Results for films that contain manganese, maximum atomic spin moment and mean nearest-neighbour distance

Below are 14 films that contain manganese with their maximum atomic spin moment and mean nearest-neighbour distance. The values were calculated with PBEsol, using the unnamed plane-wave code.

<table>
<tr><th>crystal</th><th>crystal structure</th><th>film</th><th>max. spin moment of an atom (μB)</th><th>mean nearest-neighbour distance (Å)</th></tr>
<tr><td>Na2MnCl4(010)</td><td>Pbam</td><td>11.8 Å</td><td>4.26</td><td>2.54</td></tr>
<tr><td>MnCoF4(100)</td><td>Cmmm</td><td>6.7 Å</td><td>3.93</td><td>2.00</td></tr>
<tr><td>CaMnBi2(100)</td><td>P4/nmm</td><td>4.5 Å</td><td>3.57</td><td>2.90</td></tr>
<tr><td>MnFe2Co(110)</td><td>P4mm</td><td>3.9 Å</td><td>3.37</td><td>2.35</td></tr>
<tr><td>MnFeCo2Ni2Pt2(110)</td><td>–</td><td>8 Å, Fe at the surface</td><td>3.07</td><td>2.45</td></tr>
<tr><td>MnSb(11-20)</td><td>NiAs type</td><td>4.0 Å</td><td>3.02</td><td>2.60</td></tr>
<tr><td>MnAlCo2(110)</td><td>–</td><td>10 Å, Al at the surface</td><td>3.01</td><td>2.40</td></tr>
<tr><td>MnAlGaCo(110)</td><td>–</td><td>8 Å, Ga at the surface</td><td>2.92</td><td>2.44</td></tr>
<tr><td>MnNiF6(11-20)</td><td>R-3</td><td>4.9 Å</td><td>2.86</td><td>1.79</td></tr>
<tr><td>MnAl2Co(110)</td><td>–</td><td>8 Å, Al at the surface</td><td>2.76</td><td>2.44</td></tr>
<tr><td>TiMnRhGe(110)</td><td>–</td><td>13 Å, Ge at the surface</td><td>2.67</td><td>2.52</td></tr>
<tr><td>MnAlInCo(110)</td><td>–</td><td>8 Å, In at the surface</td><td>2.57</td><td>2.47</td></tr>
<tr><td>MnNiSb2(11-20)</td><td>–</td><td>8 Å, Ni at the surface</td><td>2.52</td><td>2.53</td></tr>
<tr><td>Mn4AsP3(100)</td><td>–</td><td>10 Å, As at the surface</td><td>2.25</td><td>2.28</td></tr>
</table>

I see no clear link between the maximum atomic spin moment and the mean nearest-neighbour distance here. Of the crystals in the table, Na2MnCl4(010) has the largest maximum atomic spin moment, 4.26 μB, and Mn4AsP3(100) the smallest maximum atomic spin moment, 2.25 μB.